The table lists the Poisson's ratio, linear thermal expansion coefficient at 300 K, entropy at 298 K and density of states near the Fermi level of 6 crystals of space group Cmcm that contain boron. All values were calculated with PBEsol in VASP.

```
crystal  Poisson's ratio  linear thermal expansion at 300 K (×10⁻⁶/K)  entropy at 298 K (J/(K·mol of atoms))  DOS within 0.2 eV of the Fermi level (states/eV per atom)
CrB                0.205                                         5.49                                     13                                                      0.669
NbB                0.196                                         4.74                                     16                                                      0.235
VAlB               0.192                                         7.59                                     16                                                      0.620
AlMoB              0.223                                         6.73                                     17                                                      0.229
NiB                0.318                                         8.48                                     17                                                      0.282
AlWB               0.235                                         6.56                                     19                                                      0.203
```

CrB has the highest density of states near the Fermi level in the table, 0.669 states/eV per atom. AlWB has the lowest density of states near the Fermi level, 0.203 states/eV per atom. There is a negative tendency. Where the entropy at 298 K is higher, the density of states near the Fermi level is mostly lower. An exception: NiB has a higher entropy at 298 K than NbB (17 J/(K·mol of atoms) against 16 J/(K·mol of atoms)). Its density of states near the Fermi level is higher all the same (0.282 states/eV per atom against 0.235 states/eV per atom).